For 9 crystals of space group Pm that contain sulfur, the table gives the lattice parameter b and lattice parameter a as calculated with PET-OMAD-S+D3(BJ) in UPET 0.3.1. Unlike the other columns, the mean atomic mass comes directly from the formula rather than from the calculations.

```
crystal       mean atomic mass (u)  b (Å)  a (Å)
Mg3Zn4CdS8                   43.96   3.86  6.725
Mg3Zn2Cd3S8                  49.84   3.95  6.870
Mg3ZnCd4S8                   52.78   3.99  6.938
WMo3Se4S4                    76.32   3.17  5.486
Mo4TeSe4S3                   76.96   3.21  5.549
Mo4Te2Se5S                   88.83   3.27  5.658
W4Se7S                      110.02   3.22  5.579
W2Mo2Te5SeS2                111.72   3.33  5.731
Cd2Hg2Te3S                  130.11   4.43  6.232
```

The lattice parameter a ranges from 5.486 Å for WMo3Se4S4 to 6.938 Å for Mg3ZnCd4S8. A larger lattice parameter a largely goes together with a larger lattice parameter b, though not for every pair of crystals. The tendency does not hold for Mg3Zn2Cd3S8 and Cd2Hg2Te3S. With a lattice parameter a of 6.870 Å, Mg3Zn2Cd3S8 exceeds Cd2Hg2Te3S (6.232 Å) in this respect, but its lattice parameter b of 3.95 Å is smaller than that of Cd2Hg2Te3S, which is 4.43 Å. The mean lattice parameter a is 6.844 Å among the 3 crystals that contain zinc and 5.706 Å among the others.

These calculations do not establish that every crystal listed can be synthesised. Some are known only as theoretical structures.